### Crystals that contain silicon: minimum direct gaps

In this section I turn to 10 crystals that contain silicon. Their minimum direct gaps, as listed below, come from calculations with r2SCAN+rVV10 that I carried out in VASP 6.6.1. The geometries come from an earlier relaxation with PBEsol. Unlike the other columns, the mean atomic mass requires no calculation of the kind described here, since it is fixed by the formula.

```json
[
  {"crystal": "Cu2HgSiSe4 (I-4)", "minimum direct gap (eV)": 0.456, "mean atomic mass (u)": 84},
  {"crystal": "TiSi2O6 (P-3m1)", "minimum direct gap (eV)": 1.201, "mean atomic mass (u)": 22},
  {"crystal": "ZrSi3C4 (R3m)", "minimum direct gap (eV)": 1.314, "mean atomic mass (u)": 28},
  {"crystal": "SiGeSn4O8 (P3m1)", "minimum direct gap (eV)": 1.633, "mean atomic mass (u)": 50},
  {"crystal": "SiGe5N8 (R-3m)", "minimum direct gap (eV)": 2.655, "mean atomic mass (u)": 36},
  {"crystal": "Ge2SiN4 (Imma)", "minimum direct gap (eV)": 2.873, "mean atomic mass (u)": 33},
  {"crystal": "Si3SnO8 (Immm)", "minimum direct gap (eV)": 4.367, "mean atomic mass (u)": 28},
  {"crystal": "Si3N4 (I-43d)", "minimum direct gap (eV)": 4.845, "mean atomic mass (u)": 20},
  {"crystal": "SiO2 (C222_1)", "minimum direct gap (eV)": 6.110, "mean atomic mass (u)": 20},
  {"crystal": "Si2CO6 (C222)", "minimum direct gap (eV)": 6.619, "mean atomic mass (u)": 18}
]
```

By and large, minimum direct gap and mean atomic mass run against each other in this table. Consider SiGe5N8 and TiSi2O6. The minimum direct gap is 2.655 eV for SiGe5N8 and 1.201 eV for TiSi2O6, so SiGe5N8 has the larger minimum direct gap. Its mean atomic mass, however, is higher: 36 u, as against 22 u. The minimum direct gap ranges from 0.456 eV for Cu2HgSiSe4 to 6.619 eV for Si2CO6.